This update covers 9 films with (010) faces, with the mean nearest-neighbour distance, work function, surface energy and density of states near the Fermi level of each calculated with PBE in the unnamed plane-wave code.

\begin{tabular}{lrrrrrr}
\hline
crystal & crystal structure & film & mean nearest-neighbour distance (Å) & work function (eV) & surface energy (J/m²) & DOS within 0.2 eV of the Fermi level (states/eV per atom) \\
\hline
AuPdSn8(010) & C222 & 11.8 Å & 2.8132 & 3.998 & 0.3 & 0.469 \\
Na2Au2GePb(010) & Cm & 6.9 Å & 2.7776 & 3.740 & 0.5 & 0.410 \\
Ni3Te2(010) & P2\_1/m & 3.8 Å & 2.4011 & 4.650 & 0.7 & 0.885 \\
La6MgIn(010) & Cm & 5.6 Å & 3.4040 & 2.865 & 0.8 & 1.758 \\
Sc2Nb2AgAu(010) & Cm & 4.5 Å & 2.8006 & 3.605 & 1.5 & 0.995 \\
TiNbSiGe(010) & Cm & 3.6 Å & 2.5562 & 3.939 & 1.6 & 0.914 \\
VW2N3(010) & Amm2 & 7.1 Å & 2.0828 & 4.460 & 2.1 & 0.496 \\
Ni3RuN(010) & C2/m & 8.9 Å & 1.8805 & 4.897 & 2.2 & 0.986 \\
ScNb2VB4(010) & Amm2 & 8.3 Å & 2.0450 & 3.778 & 3.1 & 0.707 \\
\hline
\end{tabular}

Where the mean nearest-neighbour distance is larger, the work function is usually smaller. A case that breaks the pattern is AuPdSn8(010) next to Na2Au2GePb(010). Its mean nearest-neighbour distance is larger, 2.8132 Å compared with 2.7776 Å, and still its work function is larger, 3.998 eV compared with 3.740 eV. The work function ranges from 2.865 eV for La6MgIn(010) up to 4.897 eV for Ni3RuN(010).